### Calculated band gap, formation energy and mean nearest-neighbour distance for crystals that contain fluorine

Below you'll find 6 crystals that contain fluorine with their band gap, formation energy and mean nearest-neighbour distance. These are calculated values. The method was LDA, run in SIESTA 5.4.2.

<table>
<tr><th>crystal</th><th>band gap (eV)</th><th>formation energy (eV/atom)</th><th>mean nearest-neighbour distance (Å)</th></tr>
<tr><td>Pb2AsF (Pmmn)</td><td>0.00</td><td>-0.8984</td><td>2.66</td></tr>
<tr><td>Ag2BrF (P4/mmm)</td><td>0.00</td><td>-0.7118</td><td>2.56</td></tr>
<tr><td>Sb3O7F (Cmmm)</td><td>0.00</td><td>-1.4915</td><td>1.99</td></tr>
<tr><td>Sn2AsF (Pmn2_1)</td><td>0.00</td><td>-0.8691</td><td>2.50</td></tr>
<tr><td>GaHF2 (P4/mmm)</td><td>1.01</td><td>-1.8432</td><td>1.78</td></tr>
<tr><td>SrCaF4 (Fd-3m)</td><td>6.88</td><td>-4.3796</td><td>2.35</td></tr>
</table>

The largest mean nearest-neighbour distance belongs to Pb2AsF, with 2.66 Å. The smallest belongs to GaHF2, with 1.78 Å. Crystals with a larger mean nearest-neighbour distance mostly have a higher formation energy as well. It is a tendency, not a strict rule. Pb2AsF and Ag2BrF go against this. Pb2AsF has the larger mean nearest-neighbour distance, 2.66 Å against 2.56 Å. Yet its formation energy is lower, -0.8984 eV/atom against -0.7118 eV/atom.